# The outward shift of the neighbours, defect formation energy and maximum shift of a host atom of point defects in crystals that contain palladium

The table lists the outward shift of the neighbours, defect formation energy and maximum shift of a host atom of 18 point defects in crystals that contain palladium. All values were calculated with PBE in VASP.

| crystal | crystal structure | defect | mean outward shift of neighbours (Å) | defect formation energy (eV) | max. shift of a host atom (Å) |
|---|---|---|---|---|---|
| Ni2Pd | CdI2 type | Ni-on-Pd antisite, cell of 27 atoms | −0.03 | −0.20 | 0.033 |
| LiPd2Sb | Heusler | Li-on-Pd antisite, cell of 32 atoms | 0.03 | −0.12 | 0.033 |
| PdPt | P4/mmm | Pt-on-Pd antisite, cell of 32 atoms | 0.00 | 0.07 | 0.015 |
| ZnPd2 | Pnma | Pd-on-Zn antisite, cell of 24 atoms | 0.04 | 0.24 | 0.101 |
| Au2PdPt | P2/m | Pt-on-Au antisite (next to 6 Au, 4 Pd and 2 Pt), cell of 32 atoms | −0.02 | 0.33 | 0.037 |
| Al2Pd3 | I4/mmm | Pd vacancy (14-fold site), cell of 24 atoms | −0.02 | 0.36 | 0.071 |
| V2FePd | P4/mmm | V-on-Fe antisite, cell of 32 atoms | 0.05 | 0.58 | 0.148 |
| CuPd | CsCl type | Pd-on-Cu antisite, cell of 32 atoms | 0.06 | 0.80 | 0.056 |
| Pd2Pt | P-3m1 | Pd vacancy (next to 9 Pd and 3 Pt), cell of 23 atoms | −0.03 | 1.02 | 0.060 |
| MnFePd6 | Fm-3m | Pd-on-Mn antisite, cell of 32 atoms | 0.02 | 1.06 | 0.019 |
| Ag2PdO2 | Immm | Pd vacancy, cell of 34 atoms | 0.32 | 1.18 | 0.342 |
| Sr2Pd4SbAs2P | P4mm | As-on-Pd antisite (next to 2 As and 2 P), cell of 30 atoms | 0.22 | 1.70 | 0.476 |
| PdPtTe2Se2 | Pm | Pt vacancy, cell of 23 atoms | 0.15 | 1.83 | 0.479 |
| Pd6Si2Ge | P3 | Si vacancy (site 1 of 2), cell of 26 atoms | 0.06 | 2.62 | 0.271 |
| Pd3Sn | Cu3Au type | Sn-on-Pd antisite, cell of 32 atoms | 0.03 | 2.86 | 0.179 |
| K2PdC2 | P-3m1 | C vacancy, cell of 29 atoms | −0.30 | 4.01 | 0.300 |
| NaPd3O4 | Pm-3n | Pd-on-Na antisite, cell of 32 atoms | −0.13 | 4.14 | 0.129 |
| CuPdIr2B2 | Cc | Ir-on-B antisite (next to 1 Cu, 4 Ir and 2 Pd), cell of 24 atoms | 0.22 | 5.16 | 0.685 |

A higher defect formation energy usually means a larger maximum shift of a host atom in this table. The link is a tendency, not an exact one. Compare the Pd-on-Mn antisite in MnFePd6 with the Pd-on-Zn antisite in ZnPd2. The defect formation energy of the Pd-on-Mn antisite in MnFePd6 is higher, 1.06 eV against 0.24 eV. But the maximum shift of a host atom of the Pd-on-Mn antisite in MnFePd6 is smaller, 0.019 Å against 0.101 Å.

The defect energies use the pure elements as the source and sink of atoms. The defects themselves are neutral.